For 9 crystals of space group P4/mmm, the table reports the electron–phonon coupling constant and longitudinal speed of sound as calculated with PBEsol in the unnamed code.

```
crystal,electron–phonon coupling λ,longitudinal speed of sound (km/s)
Ta2CuW,0.64,4.451
ZnPd,0.16,4.848
TiGa2Ag,0.22,4.985
NbWMo2,0.25,5.901
Ti3Ru2W,0.33,5.947
Al3Cu2Ru,0.20,6.414
NbAl3Ni2,0.30,6.767
TiAl,0.43,7.417
VWSi4,0.17,7.725
```

Of all entries, Ta2CuW has the largest electron–phonon coupling constant (0.64) and ZnPd the smallest electron–phonon coupling constant (0.16). In these crystals, the electron–phonon coupling constant does not follow the longitudinal speed of sound in any clear way.